The table lists the Young's modulus, Poisson's ratio and lattice parameter a of 7 crystals of space group P-43m that contain tellurium. We calculate all values with PBE in CP2K 2026.2.

```
crystal     Young's modulus (GPa)  Poisson's ratio  a (Å)
Cd4TeS3                        43           0.3498   6.12
Cd4Te3S                        39           0.3394   6.46
SrLi3AlTe4                     26           0.3652   6.57
SrLi3GaTe4                     25           0.3599   6.59
Li3NbTe4                       12           0.2649   6.60
SrLi3ScTe4                     18           0.4040   6.74
SrLi3InTe4                     21           0.3752   6.75
```

The Young's modulus and the lattice parameter a run in opposite directions: where the Young's modulus is higher, the lattice parameter a is usually smaller. Compared with Li3NbTe4, SrLi3InTe4 has a higher Young's modulus (21 GPa against 12 GPa), yet a larger lattice parameter a (6.75 Å against 6.60 Å), contrary to the trend. The 4 crystals that contain strontium have a mean lattice parameter a of 6.66 Å, and the remaining ones a mean lattice parameter a of 6.39 Å. Along the series SrLi3AlTe4 6.57 Å, SrLi3GaTe4 6.59 Å, SrLi3InTe4 6.75 Å, only one element changes, moving down a group, and the lattice parameter a rises at each step. The lattice parameter a ranges from 6.12 Å for Cd4TeS3 to 6.75 Å for SrLi3InTe4.